The table lists volume per atom and density for 16 crystals that contain oxygen. All values were calculated with vdW-DF-cx in SIESTA.

| crystal | structure | volume per atom (Å³) | density (g/cm³) |
|---|---|---|---|
| HfAg2SnO4 | Cm | 13.30 | 9.00 |
| La2NiO4 | I4/mmm | 13.10 | 7.25 |
| NaLaPb2O6 | Amm2 | 15.53 | 7.19 |
| CdSnO2 | P2_1/m | 17.06 | 6.40 |
| YInO3 | R32 | 13.88 | 6.02 |
| MgZn3O4 | Pm-3m | 9.82 | 6.01 |
| CrCoO3 | R3c | 8.97 | 5.88 |
| Rb2PbO3 | Cmc2_1 | 20.56 | 5.74 |
| CrFeO3 | R3c | 9.55 | 5.42 |
| SrZrO3 | cubic perovskite | 14.17 | 5.32 |
| Li2Co3SbO8 | R-3m | 10.01 | 5.22 |
| TiGeO4 | Cmmm | 10.15 | 5.03 |
| GaBO3 | R-3c | 8.76 | 4.87 |
| AlGaO3 | Cm | 10.15 | 4.74 |
| CsCdHCO3 | P-6m2 | 15.47 | 4.70 |
| SiO2 | P6_222 | 13.87 | 2.40 |

Compare density with volume per atom. No clear pattern emerges in this table. Here is the rule. Mean atomic mass over volume per atom gives the density. In u and Å³, the result times 1.6605 is in g/cm³. Compare the two ends. HfAg2SnO4 shows the highest density, 9.00 g/cm³. SiO2 shows the lowest density, 2.40 g/cm³.